## The band gaps of crystals that contain bromine

Calculations with PBE, run in GPAW 26.7.0, supply the band gaps of the 12 crystals that contain bromine in the table. The calculations play no part in the mean atomic mass, which the formula already gives.

| crystal | structure | mean atomic mass (u) | band gap (eV) |
|---|---|---|---|
| Ca2AsBr | P-6m2 | 58.75 | 1.17 |
| InTlIBr | P4mm | 131.50 | 1.62 |
| Mg2SbBr | R-3m | 62.57 | 0.00 |
| Na4AsBr | I4/mmm | 41.13 | 0.00 |
| Cs3BiSbBr9 | P3m1 | 103.47 | 2.31 |
| Pb2Br2O | Cmmm | 118.04 | 1.08 |
| CsGeI2Br | Pmm2 | 107.85 | 1.42 |
| Y2ZnP2Br2 | R3m | 66.42 | 0.19 |
| K4Pb2P2BrCl | Immm | 74.81 | 0.00 |
| KAuBr2 | P-3m1 | 98.97 | 0.95 |
| Al2PBr | R-3m | 41.21 | 0.00 |
| KZrPBr2 | P-6m2 | 64.22 | 0.31 |

The band gap and the mean atomic mass mostly rise together in this table. Ca2AsBr and K4Pb2P2BrCl run against this trend: Ca2AsBr has the larger band gap (1.17 eV against 0.00 eV), yet its mean atomic mass is lower, 58.75 u against 74.81 u. Of the crystals in the table, 4 contain phosphorus. Their mean band gap is 0.12 eV, against 1.07 eV for the remainder. Calculations with PBE usually yield band gaps smaller than those found by measurement.